This table collects electron affinity, minimum direct gap and ionisation energy for 8 films with (11-20) faces, each calculated with vdW-DF-cx in SIESTA 5.4.2. Geometries come from a prior relaxation with r2SCAN.

| crystal | crystal structure | film | electron affinity (eV) | minimum direct gap (eV) | ionisation energy (eV) |
|---|---|---|---|---|---|
| Al4SbAs2P(11-20) | P3m1 | 8.2 Å | 3.685 | 1.409 | 5.1 |
| MgZnSeS(11-20) | R3m | 6.0 Å | 3.109 | 2.817 | 5.9 |
| ScAl3N4(11-20) | P3m1 | 8.0 Å | 2.318 | 2.543 | 4.9 |
| GaInP2(11-20) | P3m1 | 8.0 Å | 3.618 | 1.883 | 5.3 |
| Al2GaIn2As5(11-20) | R3m | 6.2 Å | 4.614 | 0.615 | 5.1 |
| GaBN2(11-20) | P3m1 | 4.3 Å | 3.721 | 1.550 | 5.2 |
| SiGeSn(11-20) | P3m1 | 8.3 Å, H-capped | 3.359 | 1.242 | 4.5 |
| InP(11-20) | wurtzite | 4.2 Å | 3.516 | 2.045 | 5.5 |

On the whole, electron affinity runs against minimum direct gap: where the minimum direct gap is larger, the electron affinity tends to be smaller. GaInP2(11-20) and SiGeSn(11-20) go against this: GaInP2(11-20) has the larger minimum direct gap of the two (1.883 eV against 1.242 eV), yet its electron affinity is larger, 3.618 eV against 3.359 eV.